## Surface energy, work function and density of states near the Fermi level computed for a set of films that contain silicon

Below are the calculated surface energy, work function and density of states near the Fermi level of 14 films that contain silicon. The calculations used PBEsol as implemented in GPAW.

```
crystal           crystal structure    film  surface energy (J/m²)  work function (eV)  DOS within 0.2 eV of the Fermi level (states/eV per atom)
Si3Ge4C(11-20)                 P3m1   9.4 Å                  0.616                 4.6                                                        0.2
NbInSi2(11-20)                  R3m   5.2 Å                  1.063                 4.2                                                        0.5
Si6GeC(010)                      Cm   7.3 Å                  1.261                 4.9                                                        0.2
NiRuSi4(101)                 P4/mmm   6.3 Å                  1.282                 5.1                                                        0.4
Si2GeC(110)                  Pmn2_1   9.2 Å                  1.457                 4.4                                                        0.2
PdPtSi2(010)                 Pmn2_1  16.7 Å                  1.810                 4.9                                                        0.4
YTaBe2Si2(11-20)              P-3m1   5.6 Å                  1.896                 4.4                                                        0.6
HfTiSi4(001)                   P2/c   9.0 Å                  1.997                 4.7                                                        0.5
ZrTiSi2(010)                 P2_1/m   3.7 Å                  2.086                 4.1                                                        0.7
CeIr2Si2(100)                I4/mmm   4.1 Å                  2.160                 4.4                                                        1.6
HfCoIrSi2(110)                 Cmme   4.8 Å                  2.180                 4.7                                                        0.9
NbPdSi(001)                    Pnma  11.1 Å                  2.505                 4.3                                                        0.7
Fe3Si(110)                    Fm-3m   5.9 Å                  2.589                 4.9                                                        0.9
ZrRuSi2(010)                 Pmc2_1  14.1 Å                  2.711                 3.0                                                        0.7
```

- In most pairs of crystals, the one with the higher surface energy also has the higher density of states near the Fermi level.
- A departure from this pattern is seen for ZrRuSi2(010) and CeIr2Si2(100). Their surface energies are 2.711 J/m² and 2.160 J/m², so ZrRuSi2(010) has the higher surface energy, but the densities of states near the Fermi level are 0.7 states/eV per atom and 1.6 states/eV per atom, so the density of states near the Fermi level of ZrRuSi2(010) is lower.
- Of the crystals in the table, 3 contain germanium. Their mean surface energy is 1.111 J/m², against 2.025 J/m² for the others.